## Computed density and volume per atom of crystals that contain tungsten

Calculated values of density and volume per atom follow for 8 crystals that contain tungsten. Method: SevenNet-l3i5. Program: SevenNet. The mean atomic mass is not a calculated result. It follows from the formula.

| crystal | structure | density (g/cm³) | mean atomic mass (u) | volume per atom (Å³) |
|---|---|---|---|---|
| WGeO5 | I4mm | 4.773 | 48.07 | 16.721 |
| WSnO5 | Cm | 6.792 | 54.65 | 13.360 |
| NbWSi2Ge2 | Cm | 8.902 | 79.70 | 14.867 |
| TaV2W3 | Cmmm | 14.734 | 139.06 | 15.672 |
| WMoO6 | P4/mmm | 5.444 | 46.97 | 14.327 |
| WSnO5 | Pmn2_1 | 6.205 | 54.65 | 14.626 |
| WMoN2 | Pmc2_1 | 12.337 | 76.95 | 10.358 |
| NbWMo2 | P2/m | 11.789 | 117.16 | 16.503 |

The density ranges from 4.773 g/cm³ for WGeO5 to 14.734 g/cm³ for TaV2W3. The trend is positive. Crystals whose density is higher usually show a higher mean atomic mass.

WMoO6 and WGeO5 do not fit. With 5.444 g/cm³ against 4.773 g/cm³, WMoO6 has the higher density. Its mean atomic mass, 46.97 u, is nonetheless lower than that of WGeO5, 48.07 u. Why is WGeO5 less dense than WMoO6 despite heavier atoms? The volume per atom is larger: 16.721 Å³ for WGeO5, 14.327 Å³ for WMoO6. Since density is mass per atom over volume per atom, the extra volume outweighs the extra mass. The 4 crystals that contain oxygen have a mean density of 5.803 g/cm³. The others average 11.941 g/cm³.